## Table of elastic constant C33, bulk modulus and lattice parameter a, crystals of space group P6_3mc that contain carbon

We calculated elastic constant C33, bulk modulus and lattice parameter a for 11 crystals of space group P6_3mc that contain carbon. The runs used PET-MAD-S 1.6 in UPET 0.3.1. Results are in the table.

| crystal | C33 (GPa) | bulk modulus (GPa) | a (Å) |
|---|---|---|---|
| LiCSN | 72.60 | 17.1 | 4.15 |
| TaSnC2 | 249.63 | 171.8 | 3.50 |
| TiNbAlC | 251.36 | 154.9 | 3.07 |
| Zr2Mo2SiC3 | 275.46 | 198.3 | 3.21 |
| SiPbC2 | 281.34 | 134.3 | 3.39 |
| Ti2MoSiC2 | 290.31 | 186.8 | 3.07 |
| SnC | 292.20 | 135.4 | 3.57 |
| ZrSi2C3 | 408.40 | 173.5 | 3.24 |
| TiSi2C3 | 434.95 | 190.3 | 3.15 |
| WSiC2 | 513.77 | 240.3 | 3.07 |
| NbMoCN | 567.92 | 272.2 | 2.94 |

The lattice parameter a ranges from 2.94 Å for NbMoCN to 4.15 Å for LiCSN. Crystals with a higher bulk modulus mostly have a smaller lattice parameter a. Zr2Mo2SiC3 and TiNbAlC go against this. Zr2Mo2SiC3 has the higher bulk modulus (198.3 GPa against 154.9 GPa), yet its lattice parameter a is larger: 3.21 Å against 3.07 Å. For crystals that contain molybdenum (3 of them), the average lattice parameter a is 3.07 Å. For the others it is 3.39 Å. The calculations say nothing about whether all these crystals can be made. Some exist only on paper.